**Values of mean nearest-neighbour distance, layer spacing and energy above the bulk for sheets that contain niobium**

This table covers 8 sheets that contain niobium. For each crystal it gives mean nearest-neighbour distance, layer spacing and energy above the bulk, as calculated with PET-OMat-S+D3(BJ) in UPET 0.3.1.

| crystal | form | mean nearest-neighbour distance (Å) | layer spacing (Å) | energy above the bulk (J/m²) |
|---|---|---|---|---|
| Nb3Br8 | 3 layers | 2.63 | 6.519 | 0.3 |
| NbSe2Br2 | 2 layers | 2.55 | 6.560 | 0.3 |
| LaNbN2Cl2 | 2 layers | 2.33 | 9.209 | 0.3 |
| NbSeSBr2 | 2 layers | 2.47 | 6.537 | 0.3 |
| NaLiNb2Br12 | 2 layers | 2.56 | 9.929 | 0.3 |
| NbBiC2 | 2 layers | 2.13 | 6.870 | 0.6 |
| Nb2O5 | 2 layers | 1.86 | 7.054 | 0.5 |
| NbBiSe2S2 | 2 layers | 2.53 | 5.821 | 0.4 |

Where the energy above the bulk is higher, the mean nearest-neighbour distance is usually smaller. Compare NbBiSe2S2 with LaNbN2Cl2. The energy above the bulk of NbBiSe2S2 is higher: 0.4 J/m² against 0.3 J/m². The mean nearest-neighbour distance of NbBiSe2S2 is larger: 2.53 Å against 2.33 Å. The mean nearest-neighbour distance ranges from 1.86 Å for Nb2O5 to 2.63 Å for Nb3Br8.